## Results for crystals that contain carbon: minimum direct gap and effective hole mass

The minimum direct gap and effective hole mass shown here for 9 crystals that contain carbon come from revTPSS calculations run in VASP 6.6.1. The structures used here come from an earlier relaxation with PBEsol. Unlike the other columns, the mean atomic mass is simply worked out from each formula.

```
crystal,structure,minimum direct gap (eV),mean atomic mass (u),hole mass (mₑ)
SiC,wurtzite,3.891,20.05,0.7
Si7SnC8,R3m,2.087,25.71,0.6
Si5SnC6,R3,2.470,27.60,0.6
Zr2Si3C5,R3m,1.167,32.68,1.6
ZrSiC2,P3m1,0.722,35.83,0.8
SiSnC2,P3m1,1.897,42.70,0.5
HfSiC2,P3m1,0.736,57.65,0.8
SiPbC2,P3m1,0.316,64.83,0.2
AlInTeC,R3m,0.460,70.35,0.2
```

In most cases, the crystals with a larger minimum direct gap show a lower mean atomic mass. Si5SnC6 and Si7SnC8 go against the trend. With 2.470 eV against 2.087 eV, Si5SnC6 has the larger minimum direct gap, yet its mean atomic mass of 27.60 u is higher than the 25.71 u of Si7SnC8. SiC comes out on top for minimum direct gap with 3.891 eV, while SiPbC2 sits at the bottom with 0.316 eV. Compare ZrSiC2 and HfSiC2: almost the same minimum direct gap, at 0.722 eV and 0.736 eV, but a mean atomic mass of 35.83 u against 57.65 u.